Calculated mean nearest-neighbour distance and density of crystals of three elements

I ran LDA calculations in VASP 6.6.1 for 13 crystals of three elements, and the table below gives the mean nearest-neighbour distance and density that came out of them. The mean atomic mass is listed only for reference, since it follows from the formula rather than from the calculations.

```
crystal	structure	mean atomic mass (u)	mean nearest-neighbour distance (Å)	density (g/cm³)
Cr3MoO12	Cmmm	27.7	1.769	3.91
AgBiO2	C2/m	87.2	2.044	8.37
TiTaSi4	Pmma	56.9	2.486	6.70
InCu3O2	R-3m	56.2	1.918	6.31
Zn3TeC	Pmmm	67.2	2.163	6.69
LiBiO3	R-3c	52.8	1.919	7.54
ZrNb3O8	Cmmm	41.5	2.017	5.87
Hg2SnSe4	I-4	119.4	2.583	7.42
HfTa3Si4	Pm	104.2	2.495	11.40
ZrHfO4	P-4m2	55.6	2.063	8.65
PdRh2O4	spinel	53.7	2.022	7.90
Ba3GeO5	I4/mcm	62.7	2.171	6.27
Pb2SeS	P-1	131.4	2.952	8.28
```

The mean nearest-neighbour distance follows the mean atomic mass fairly well, in the sense that crystals whose mean atomic mass is higher mostly have a larger mean nearest-neighbour distance too. Not every pair fits, though. AgBiO2 has a mean atomic mass of 87.2 u and TiTaSi4 one of 56.9 u, so AgBiO2 is the one with the higher mean atomic mass, and still its mean nearest-neighbour distance of 2.044 Å is smaller than the 2.486 Å of TiTaSi4. The largest mean nearest-neighbour distance belongs to Pb2SeS and the smallest mean nearest-neighbour distance belongs to Cr3MoO12, with values of 2.952 Å and 1.769 Å. For TiTaSi4 and InCu3O2 the mean atomic mass is nearly the same, 56.9 u against 56.2 u, whereas the mean nearest-neighbour distance differs markedly, 2.486 Å against 1.918 Å.